The table below lists the band gaps of 14 crystals that contain sulfur, as calculated with mBJ in VASP. All structures used here were previously relaxed with r2SCAN. The column giving the mean atomic mass follows from the formula and therefore carries no computational uncertainty.

| crystal | structure | mean atomic mass (u) | band gap (eV) |
|---|---|---|---|
| Mg2SeS | P-4m2 | 39.9 | 4.3 |
| SnS2O6 | Pa-3 | 31.0 | 3.9 |
| Al3GaCd2S8 | C2 | 45.1 | 3.8 |
| Al3InS6 | Cm | 38.8 | 2.4 |
| In2SeS | Pmn2_1 | 85.2 | 1.9 |
| Y2GaInS6 | P-6m2 | 55.5 | 1.4 |
| LaTa2AlS8 | C2 | 65.4 | 1.3 |
| Cu2HgSiS4 | Pmn2_1 | 60.5 | 0.9 |
| Ba2ScNbS6 | Fm-3m | 60.5 | 0.6 |
| CdAg2SnTe3S | Cc | 107.7 | 0.4 |
| In4Cu4Se7S | Imm2 | 81.1 | 0.4 |
| Li2BiSbS4 | Pmma | 59.1 | 0.0 |
| AgSbS2 | I4_1/amd | 73.4 | 0.0 |
| Sn4TeS3 | Pm-3m | 87.3 | 0.0 |

A tendency can be seen for the mean atomic mass to be lower in those crystals whose band gap is larger. The tendency does not hold for In2SeS and Li2BiSbS4. With a band gap of 1.9 eV, In2SeS exceeds Li2BiSbS4 (0.0 eV) in this respect, but its mean atomic mass of 85.2 u is higher than that of Li2BiSbS4, which is 59.1 u.